Each row gives the calculated elastic constant C44, elastic constant C11 and volume per atom for one of 6 crystals of three elements. The calculations used PBE, run in the unnamed code.

```
crystal	structure	C44 (GPa)	C11 (GPa)	volume per atom (Å³)
TiTaC2	P4/mmm	191.35	571	10.729
TiMnCo2	Heusler	107.07	242	12.461
Al4Ni3Ag	R-3m	57.27	200	13.608
TiAl2Ni	Heusler	37.20	120	14.198
Zr3Sn3N8	P-6	29.01	114	17.394
MgZnTe2	P4/mmm	18.21	75	25.458
```

At the two ends of the range in volume per atom stand MgZnTe2, with 25.458 Å³, and TiTaC2, with 10.729 Å³. There is no exception here. The sequence by volume per atom, read backwards, is the sequence by elastic constant C11. For the 3 entries that contain titanium, the mean volume per atom comes to 12.463 Å³. For the rest it is 18.820 Å³.